Crystals that contain carbon: maximum zone-centre phonon frequency without LO shift, Debye temperature and longitudinal speed of sound

The table below lists the maximum zone-centre phonon frequency without LO shift, Debye temperature and longitudinal speed of sound of 15 crystals that contain carbon, all calculated with PET-OMat-S in UPET 0.3.1.

```
crystal            max. phonon at Γ, no LO shift (cm⁻¹)  elastic Debye temperature (K)  longitudinal speed of sound (km/s)
Si7PbC8 (P3m1)                                    897.0                          824.5                                9.08
NbSi2C3 (P3m1)                                    824.9                          711.1                                8.72
ZrVC2 (C2/m)                                      723.4                          710.5                                8.24
WMo2C3 (Cm)                                       662.4                          706.0                                7.86
HfTi5W2C8 (C2/m)                                  730.9                          690.8                                7.70
Nb3CN2 (Immm)                                     704.7                          634.4                                7.74
Si6GeSnC4 (Cm)                                    748.2                          619.6                                7.73
Ta2MoC3 (C2/m)                                    690.3                          568.5                                6.69
ZrHf2CrC4 (C2/m)                                  693.5                          560.1                                6.53
HfTiCN (P3m1)                                     630.7                          547.9                                6.60
Hf2NbCN2 (P-3m1)                                  621.6                          528.4                                6.30
HfC (rock salt)                                   367.9                          517.3                                6.02
VWC (Pna2_1)                                      762.6                          500.2                                6.31
LuScC3N6 (Cm)                                    2104.9                          500.1                                6.37
Mn6Ga2CN (P4/mmm)                                 710.6                          476.9                                5.85
```

- The highest longitudinal speed of sound in the table belongs to Si7PbC8, at 9.08 km/s, and the lowest to Mn6Ga2CN, at 5.85 km/s.
- As a general trend, a crystal with a higher Debye temperature tends to have a higher longitudinal speed of sound too.
- The trend does not hold for Hf2NbCN2 and LuScC3N6. Although the Debye temperature of Hf2NbCN2 is higher (528.4 K against 500.1 K), its longitudinal speed of sound of 6.30 km/s is lower than the 6.37 km/s of LuScC3N6.